We calculated the mean nearest-neighbour distance, electron affinity and minimum direct gap of 11 films that contain aluminium with r2SCAN in VASP 6.6.1. The table reports the results.

```
crystal,crystal structure,film,mean nearest-neighbour distance (Å),electron affinity (eV),minimum direct gap (eV)
AlSb(110),zinc blende,11.0 Å,2.66,4.26,1.5
Al2AsP(110),Pmn2_1,3.4 Å,2.31,2.93,3.1
Al2Ge2O7(001),C2/c,9.1 Å,1.74,4.14,4.2
AlGa4Sb2As3(11-20),R3m,6.2 Å,2.51,4.71,0.6
Al2InSb3(010),Imm2,20.0 Å,2.69,4.10,1.4
CaAl2O4(010),P2_1/m,7.5 Å,1.93,1.02,4.6
ScAl2GaO6(10-10),P-3m1,5.4 Å,1.85,3.84,2.8
Al3As2P(010),Imm2,6.0 Å,2.39,5.01,0.8
AlGa3As3P(010),Cm,9.9 Å,2.39,4.24,1.5
AlInAs2(11-20),R3m,4.2 Å,2.45,3.56,2.2
Al2SbAs(11-20),P3m1,12.5 Å,2.50,3.82,1.5
```

Of all crystals in the table, Al3As2P(010) has the largest electron affinity, at 5.01 eV. The smallest electron affinity belongs to CaAl2O4(010), at 1.02 eV. On the whole, the crystals with the larger minimum direct gap are those with the smaller electron affinity. The tendency does not hold for Al2Ge2O7(001) and AlInAs2(11-20). Although the minimum direct gap is larger for Al2Ge2O7(001), at 4.2 eV compared with 2.2 eV, its electron affinity of 4.14 eV is larger than the 3.56 eV of AlInAs2(11-20). A further exception appears when AlSb(110) is compared with Al2InSb3(010). Here AlSb(110) shows the larger minimum direct gap (1.5 eV against 1.4 eV). Yet its electron affinity of 4.26 eV is larger than the 4.10 eV found for Al2InSb3(010). For the 3 crystals that contain oxygen, the mean electron affinity is 3.00 eV. It is 4.08 eV for all other crystals.